Below are the gap between filled and empty levels and substitution energy of 9 nitrogen-doped crystals that contain oxygen. Every value was computed with PBEsol using GPAW.

```
crystal  crystal structure                                                             defect  gap between filled and empty levels (eV)  substitution energy (eV)
InCu7O4               P2/m                                          N-doped, cell of 24 atoms                                       0.0                      1.97
Zn3CdO4               P3m1                                          N-doped, cell of 32 atoms                                       0.0                      4.36
Mg2ZnO3              P-3m1  N-doped, +3% biaxial strain in the (0001) plane, cell of 24 atoms                                       0.0                      5.01
YIO                      –                                   N-doped, sheet, cell of 24 atoms                                       0.0                      5.54
SiO2                P3_121                                          N-doped, cell of 27 atoms                                       0.8                      5.24
Al2O3                 R-3c                                          N-doped, cell of 40 atoms                                       0.9                      5.54
WMoO6                 P4mm                                          N-doped, cell of 32 atoms                                       0.0                      4.65
TiSi3O8               Immm                                          N-doped, cell of 36 atoms                                       0.7                      4.83
SrBi2O6              P-31m                                          N-doped, cell of 27 atoms                                       1.0                      4.57
```

Set against each other, the substitution energy and the gap between filled and empty levels of these crystals show no clear connection. N-doped WMoO6 and N-doped SrBi2O6 have almost the same substitution energy (4.65 eV and 4.57 eV), but their gap between filled and empty levels differs clearly: 0.0 eV against 1.0 eV.

All defects are taken as neutral, with energies referred to the pure elements for any atoms added or removed.